This table covers 7 crystals that contain silver. Its columns show the minimum optical phonon frequency, density of states near the Fermi level and elastic constant C44. Each value is the result of a calculation with PBEsol, done in the unnamed plane-wave code.

```
crystal,structure,min. optical phonon at Γ (cm⁻¹),DOS within 0.2 eV of the Fermi level (states/eV per atom),C44 (GPa)
Cu2AgAsSe4,I-42m,27,0.20,26.8
Al4Ni3Ag,P4/mmm,105,0.33,104.9
CuAgIrRu,P4mm,97,0.61,113.7
NaAg2,P6/mmm,-28,0.26,7.4
AlNiAg2,F-43m,137,0.41,48.2
CuAgSn,R-3m,39,0.31,14.7
InNi2Ag,Heusler,152,0.59,94.5
```

CuAgIrRu has the highest density of states near the Fermi level in the table, at 0.61 states/eV per atom. Cu2AgAsSe4 has the lowest, at 0.20 states/eV per atom. There is a clear trend. A higher density of states near the Fermi level tends to come with a higher elastic constant C44. A few crystals may break it. Not every crystal fits. NaAg2 has a higher density of states near the Fermi level than Cu2AgAsSe4, 0.26 states/eV per atom against 0.20 states/eV per atom. Yet its elastic constant C44 is lower, 7.4 GPa against 26.8 GPa.

Not every frequency in the table is a real one. The negative entries are imaginary frequencies. They signal that the structure is not stable in this arrangement.